For 11 crystals that contain mercury, the density and maximum zone-centre phonon frequency without LO shift were calculated with PBE, using VASP, and are collected in the following table. The mean atomic mass is not a result of the calculations but follows directly from the formula.

\begin{tabular}{lrrr}
\hline
crystal & density (g/cm³) & mean atomic mass (u) & max. phonon at Γ, no LO shift (cm⁻¹) \\
\hline
CdHg2 (P6/mmm) & 10.835 & 171.20 & 65.61 \\
HgS (P3\_221) & 6.888 & 116.33 & 337.11 \\
Hg3S2Cl2 (I2\_13) & 6.267 & 105.26 & 298.48 \\
LaAl3Hg (I4mm) & 6.317 & 84.09 & 330.25 \\
Cd2Hg2Te3Se (Cm) & 6.457 & 135.97 & 152.35 \\
HgPb3Se4 (R-3m) & 8.273 & 142.26 & 142.23 \\
HgS2 (Pa-3) & 6.276 & 88.24 & 471.35 \\
HgTe (P3\_221) & 8.075 & 164.09 & 166.81 \\
AlInHgO4 (R3m) & 7.450 & 58.06 & 646.85 \\
Hg2SeS (R-3m) & 9.226 & 128.05 & 170.18 \\
Mg2Hg2TeSe3 (Cm) & 5.567 & 101.79 & 274.46 \\
\hline
\end{tabular}

Of all crystals listed, AlInHgO4 has the highest maximum zone-centre phonon frequency without LO shift, at 646.85 cm⁻¹, and CdHg2 the lowest, at 65.61 cm⁻¹. Where the maximum zone-centre phonon frequency without LO shift is higher, the mean atomic mass is mostly lower.

Against this tendency, HgS has a higher maximum zone-centre phonon frequency without LO shift than Mg2Hg2TeSe3 (337.11 cm⁻¹ against 274.46 cm⁻¹) and still a higher mean atomic mass (116.33 u against 101.79 u). For the 4 crystals that contain selenium, the mean maximum zone-centre phonon frequency without LO shift is 184.81 cm⁻¹. For the remaining ones, it is 330.92 cm⁻¹.